## Bulk modulus, formation energy and Young's modulus of crystals of three elements

Listed here are 11 crystals of three elements together with their bulk modulus, formation energy and Young's modulus. The values come from PET-OMat-S+D3(BJ) calculations run in UPET. The mean atomic mass comes from the formula of each crystal rather than from the calculations.

| crystal | mean atomic mass (u) | bulk modulus (GPa) | formation energy (eV/atom) | Young's modulus (GPa) |
|---|---|---|---|---|
| GaInS2 (P6_3mc) | 62.2 | 31.9 | -0.630 | 42 |
| Si3PbC4 (P3m1) | 42.4 | 169.8 | 0.334 | 298 |
| GaIn4P5 (Cm) | 68.4 | 67.2 | -0.221 | 87 |
| GaInSe2 (P-3m1) | 85.6 | 29.6 | -0.498 | 40 |
| Sb3As5Se12 (Pm) | 84.4 | 27.4 | -0.150 | 27 |
| TaNbSb2 (P1) | 129.3 | 142.5 | -0.082 | 170 |
| Mg5Te4Se (I-4) | 71.1 | 39.2 | -0.886 | 30 |
| Bi4TeS5 (C2/m) | 112.4 | 35.0 | -0.379 | 48 |
| In2Se2S (P-3m1) | 83.9 | 39.9 | -0.542 | 48 |
| Zr3Si3N8 (Imm2) | 33.6 | 156.2 | -1.166 | 156 |
| GaAlSb2 (Cm) | 85.1 | 50.2 | -0.070 | 74 |

Among these crystals, Si3PbC4 has the highest Young's modulus (298 GPa) and Sb3As5Se12 the lowest (27 GPa). As a rule, the bulk modulus is higher where the Young's modulus is higher, though the trend is not strict. For GaInS2 and Mg5Te4Se, the relation is reversed. The Young's modulus of GaInS2 is higher (42 GPa against 30 GPa), but its bulk modulus is lower (31.9 GPa against 39.2 GPa). On average, the Young's modulus is 36 GPa for the 4 crystals that contain selenium, and 125 GPa for the rest.